## Computed effective electron mass and band gap of crystals that contain titanium

The table lists the effective electron mass and band gap of 7 crystals that contain titanium, all calculated with PBE+U in SIESTA. No relaxation was performed at this stage. The structures had already been relaxed with r2SCAN.

```
crystal            electron mass (mₑ)  band gap (eV)
Mg2TiSiO6 (R3)                   2.27          3.830
ZrHfTiGeO8 (Pm)                  1.59          3.744
KScTi2O6 (Pmm2)                  1.54          3.489
SrTiAl2O6 (R32)                  1.22          1.905
Ba3Ti2SnO9 (Amm2)                0.89          2.267
Ba3ZrTi2O9 (Amm2)                0.76          2.846
ZrTiPb2O6 (Fm-3m)                0.27          2.519
```

Of the crystals in the table, Mg2TiSiO6 has the largest band gap, at 3.830 eV, and SrTiAl2O6 the smallest, at 1.905 eV. The band gap and the effective electron mass broadly go together: crystals whose band gap is larger mostly have a larger effective electron mass. The tendency fails for Ba3ZrTi2O9 relative to SrTiAl2O6: the band gap is larger for Ba3ZrTi2O9 (2.846 eV, as against 1.905 eV), whereas the effective electron mass is smaller (0.76 mₑ, as against 1.22 mₑ).

Calculations such as these leave open whether all of the crystals can be produced. Some exist only on paper.